Calculated band gap on the k-point mesh and volume per atom in crystals that contain selenium

Calculated band gap on the k-point mesh and volume per atom are given here for 19 crystals that contain selenium. The method is PBE+U, and the program is VASP 6.6.1. A gap below 0.1 eV counts as zero.

| crystal | structure | gap on the k-point mesh (eV) | volume per atom (Å³) |
|---|---|---|---|
| Cs2MnSe2O6 | R-3m | 3.8 | 19.0 |
| K2MnSe2O6 | R-3m | 3.7 | 16.3 |
| Rb2CoSe2O6 | C2/m | 3.1 | 16.6 |
| MnSe2O5 | C2/c | 2.8 | 15.2 |
| NaFeSe2O8 | C2/m | 2.0 | 14.3 |
| LiFeSe2O8 | C2/m | 2.0 | 13.2 |
| VSeO4 | P2_1/c | 1.8 | 13.3 |
| Fe2SeO6 | P321 | 1.7 | 10.4 |
| Ni3SeO6 | P2_1/c | 1.5 | 9.9 |
| EuGa2Se4 | Cccm | 1.4 | 27.6 |
| Cr2SeO4F2 | C2/c | 1.2 | 13.7 |
| Ba2GdInSe5 | Cmc2_1 | 1.1 | 31.0 |
| Fe3SeO6 | P-1 | 0.9 | 11.2 |
| Mn2SeO4 | Fddd | 0.7 | 13.3 |
| Sr2MnSeO6 | C2/m | 0.6 | 12.4 |
| GdErSe3 | Pnma | 0.4 | 25.0 |
| Cr3Tl2Se6O18 | P1 | 0.3 | 16.6 |
| Ba2CrSeO6 | Fm-3m | 0.0 | 13.2 |
| V2SeO6 | P4_2/mnm | 0.0 | 10.8 |

In this table the band gap on the k-point mesh and the volume per atom show no clear relation. The volume per atom is largest for Ba2GdInSe5 (31.0 Å³). It is smallest for Ni3SeO6 (9.9 Å³). The mean volume per atom is 13.7 Å³ for crystals that contain oxygen. There are 16 of them. The remaining crystals average 27.9 Å³.